Computed energy above the bulk and mean nearest-neighbour distance across sheets that contain tungsten

The table lists the energy above the bulk and mean nearest-neighbour distance of 11 sheets that contain tungsten, calculated with PET-OMAD-S+D3(BJ) in UPET 0.3.1.

| crystal | form | energy above the bulk (J/m²) | mean nearest-neighbour distance (Å) |
|---|---|---|---|
| WMoTe2S2 | 3 layers | 1.17 | 2.49 |
| WPBr | 2 layers | 1.05 | 2.48 |
| WSeS | 5 layers | 0.96 | 2.43 |
| WMoSe2S2 | 3 layers | 0.92 | 2.42 |
| WMoSe4 | 2 layers | 0.92 | 2.51 |
| W2MoS6 | single layer | 0.90 | 2.39 |
| WMo2S6 | single layer | 0.89 | 2.39 |
| WMoS4 | single layer | 0.89 | 2.39 |
| W5Se4S6 | single layer | 0.88 | 2.42 |
| WO2 | 4 layers | 0.67 | 2.03 |
| Cu2WS4 | 3 layers | 0.62 | 2.24 |

Crystals with a larger mean nearest-neighbour distance tend to have a higher energy above the bulk. W5Se4S6 and W2MoS6 run against this tendency: W5Se4S6 has the larger mean nearest-neighbour distance (2.42 Å against 2.39 Å), yet its energy above the bulk is lower (0.88 J/m² against 0.90 J/m²). The largest mean nearest-neighbour distance in the table belongs to WMoSe4, at 2.51 Å. The smallest mean nearest-neighbour distance belongs to WO2, at 2.03 Å.